## Calculated work function, density of states near the Fermi level and energy above the bulk across sheets that contain hafnium

For 13 sheets that contain hafnium, we calculate the work function, density of states near the Fermi level and energy above the bulk with PBE+D3(BJ), running the calculations in VASP, and collect the results in the table below.

| crystal | form | work function (eV) | DOS within 0.2 eV of the Fermi level (states/eV per atom) | energy above the bulk (J/m²) |
|---|---|---|---|---|
| Hf2Te2SeS | 4 layers | 4.8 | 0.16 | 0.466 |
| HfSnSe4 | 2 layers | 5.8 | 0.22 | 0.402 |
| ZrHfAs2Br2 | single layer | 4.9 | 0.22 | 0.455 |
| Hf2TiTe3Se3 | single layer | 4.9 | 0.26 | 0.490 |
| HfTe2 | 4 layers | 4.8 | 0.28 | 0.551 |
| HfTiTe2Se2 | 2 layers | 5.0 | 0.29 | 0.545 |
| Zr2HfSnTe8 | single layer | 5.1 | 0.29 | 0.476 |
| Hf2TaSe4S2 | single layer | 5.0 | 0.31 | 0.468 |
| HfTaSe2S2 | single layer | 4.9 | 0.36 | 0.510 |
| HfNb3S8 | single layer | 5.4 | 0.41 | 0.531 |
| HfTaVSe6 | 2 layers | 5.1 | 0.46 | 0.548 |
| HfTaTe4 | 2 layers | 4.5 | 0.52 | 0.618 |
| HfVTe4 | single layer | 4.8 | 0.52 | 0.588 |

Crystals with a higher density of states near the Fermi level mostly have a higher energy above the bulk as well. Compare HfTaSe2S2 with HfTe2. The density of states near the Fermi level is higher for HfTaSe2S2, 0.36 states/eV per atom against 0.28 states/eV per atom, and still the energy above the bulk of HfTaSe2S2 is lower: 0.510 J/m² against 0.551 J/m². Among the crystals, 4 contain tantalum. Their mean density of states near the Fermi level is 0.41 states/eV per atom, against 0.29 states/eV per atom for all the others.